Calculation record: formation energy, density of states near the Fermi level and volume per atom of crystals that contain zinc

The following table holds the formation energy, density of states near the Fermi level and volume per atom of 7 crystals that contain zinc. The values come from calculations in VASP with PBEsol. The mean atomic mass follows from the chemical formula and is not a result of the calculations.

| crystal | structure | formation energy (eV/atom) | mean atomic mass (u) | DOS within 0.2 eV of the Fermi level (states/eV per atom) | volume per atom (Å³) |
|---|---|---|---|---|---|
| SrZrZn4Sb4 | P2/m | -0.23 | 92.74 | 0.5 | 24.176 |
| Mg2Zn | C2/m | -0.02 | 38.00 | 0.4 | 19.242 |
| Zn4SbBr2N | I-4m2 | -0.02 | 69.64 | 0.3 | 19.133 |
| TaZn2Ru | Heusler | 0.08 | 103.19 | 0.4 | 14.095 |
| ZnAgN | half-Heusler | 0.72 | 62.42 | 0.2 | 13.100 |
| Mn2ZnAl | P4/mmm | -0.08 | 50.56 | 0.7 | 12.749 |
| Zn2Cu5 | C2/m | -0.05 | 64.07 | 0.3 | 11.941 |

Of all entries, Mn2ZnAl has the highest density of states near the Fermi level (0.7 states/eV per atom) and ZnAgN the lowest density of states near the Fermi level (0.2 states/eV per atom). Across the table, the formation energy mostly decreases as the density of states near the Fermi level increases. Compared with Zn2Cu5, TaZn2Ru has a higher density of states near the Fermi level (0.4 states/eV per atom against 0.3 states/eV per atom) but a formation energy that is higher (0.08 eV/atom against -0.05 eV/atom). This pair runs against the tendency.